### Computed elastic constant C44, elastic constant C13, mean nearest-neighbour distance and elastic constant C12 in crystals of space group I-4m2

I ran PET-MAD-S 1.6+D3(BJ) calculations in UPET for 14 crystals of space group I-4m2. The table gives the resulting elastic constant C44, elastic constant C13, mean nearest-neighbour distance and elastic constant C12 for each of them.

```
crystal	C44 (GPa)	C13 (GPa)	mean nearest-neighbour distance (Å)	C12 (GPa)
Si4GeC5	228	128	1.89	17
Si4PbC5	163	121	1.93	30
Lu2ScInN4	142	98	2.29	81
GaIn2As2N	48	63	2.33	36
AlGa2P3	64	60	2.35	28
Al2InP3	54	59	2.40	32
Hg7Se2S5	18	51	2.58	37
Al2InAs3	46	50	2.48	28
In3As2P	35	50	2.59	31
AlGa2As3	53	49	2.44	23
MgScS2I	17	46	2.55	40
MgScSe2I	13	39	2.66	28
Mg5Te4S	20	34	2.69	22
Al2InBi3	30	34	2.77	19
```

The largest mean nearest-neighbour distance in the table belongs to Al2InBi3 (2.77 Å), the smallest to Si4GeC5 (1.89 Å). A higher elastic constant C13 tends to come with a smaller mean nearest-neighbour distance here, although the pattern is not strict. Compare Hg7Se2S5 with AlGa2As3: with elastic constant C13 values of 51 GPa and 49 GPa, the elastic constant C13 of Hg7Se2S5 is higher. Its mean nearest-neighbour distance, however, is larger, at 2.58 Å against 2.44 Å.